Table of elastic constant C13, density and formation energy for crystals that contain nitrogen

The table below lists the elastic constant C13, density and formation energy of 10 crystals that contain nitrogen, all calculated with MACE-MPA-0 in MACE.

<table>
<tr><th>crystal</th><th>structure</th><th>C13 (GPa)</th><th>density (g/cm³)</th><th>formation energy (eV/atom)</th></tr>
<tr><td>Zr4N3</td><td>R3m</td><td>113.40</td><td>6.868</td><td>−1.49</td></tr>
<tr><td>MgTiN2</td><td>P3m1</td><td>79.05</td><td>3.741</td><td>−1.25</td></tr>
<tr><td>Sc3In2N5</td><td>R3m</td><td>81.46</td><td>4.724</td><td>−0.96</td></tr>
<tr><td>ZrTiMo2N4</td><td>P3m1</td><td>206.63</td><td>7.618</td><td>−0.88</td></tr>
<tr><td>TaNbCN</td><td>P4/mmm</td><td>191.57</td><td>11.242</td><td>−0.76</td></tr>
<tr><td>Ta3Nb3CN2</td><td>P3m1</td><td>197.99</td><td>11.722</td><td>−0.75</td></tr>
<tr><td>Sc2Ga2As3N</td><td>I4/mmm</td><td>50.63</td><td>5.362</td><td>−0.62</td></tr>
<tr><td>NbCr3N4</td><td>P4/mmm</td><td>70.45</td><td>6.659</td><td>−0.53</td></tr>
<tr><td>Ga5AsP2N2</td><td>I-4m2</td><td>61.49</td><td>4.902</td><td>−0.23</td></tr>
<tr><td>AlIn2N3</td><td>P-3m1</td><td>102.63</td><td>7.196</td><td>−0.14</td></tr>
</table>

The highest elastic constant C13 in the table belongs to ZrTiMo2N4 (206.63 GPa), while Sc2Ga2As3N has the lowest (50.63 GPa). The density and the elastic constant C13 tend to rise together: most crystals with a higher density also have a higher elastic constant C13.

Not every pair follows this rule. With 5.362 g/cm³ against 3.741 g/cm³, Sc2Ga2As3N has a higher density than MgTiN2, but its elastic constant C13 is lower: 50.63 GPa compared with 79.05 GPa. Averaged over the 3 crystals that contain niobium, the elastic constant C13 is 153.34 GPa. For the remaining crystals the mean is 99.33 GPa.